Lithium interstitials: calculated defect formation energy, maximum shift of a host atom and maximum gap near the Fermi level

Using the unnamed code at the PBEsol level, we calculated the defect formation energy, maximum shift of a host atom and maximum gap near the Fermi level of 9 lithium interstitials. The results are tabulated below.

\begin{tabular}{lrrrrr}
\hline
crystal & crystal structure & defect & defect formation energy (eV) & max. shift of a host atom (Å) & max. gap near the Fermi level (eV) \\
\hline
AlN & wurtzite & Li interstitial, cell of 49 atoms & 3.66 & 0.1 & 4.047 \\
ScInN2 & R-3m & Li interstitial, +1.6\% biaxial strain in the (0001) plane, cell of 29 atoms & 2.80 & 0.3 & 2.067 \\
ZrO2 & P2\_1/c & Li interstitial, cell of 25 atoms & 0.77 & 0.2 & 3.502 \\
LiHS & Ama2 & Li interstitial, cell of 49 atoms & 0.73 & 0.6 & 3.141 \\
Ti2AlCuO6 & R3 & Li interstitial, cell of 41 atoms & 0.06 & 0.4 & 0.873 \\
Lu2NbVO8 & I-4 & Li interstitial, cell of 25 atoms & -0.34 & 0.2 & 2.751 \\
SiGeO4 & C222\_1 & Li interstitial, cell of 25 atoms & -0.39 & 0.2 & 3.889 \\
BaLiAgGeSe4 & I-4 & Li interstitial, cell of 33 atoms & -0.41 & 2.0 & 0.584 \\
Li2CrO4 & Cmcm & Li interstitial, cell of 29 atoms & -1.34 & 1.2 & 2.335 \\
\hline
\end{tabular}

Crystals with a larger maximum gap near the Fermi level generally have a smaller maximum shift of a host atom, although the trend is not without exceptions. The tendency does not hold for the Li interstitial in LiHS and the Li interstitial in ScInN2. The maximum gap near the Fermi level is 3.141 eV for the Li interstitial in LiHS and 2.067 eV for the Li interstitial in ScInN2, while the maximum shift of a host atom is 0.6 Å and 0.3 Å respectively, so the maximum shift of a host atom of the Li interstitial in LiHS is larger. Averaged over the 3 crystals that contain lithium, the maximum shift of a host atom is 1.3 Å. The remaining crystals average 0.2 Å. Only neutral defects are considered, and atoms added or removed are exchanged with the pure elements.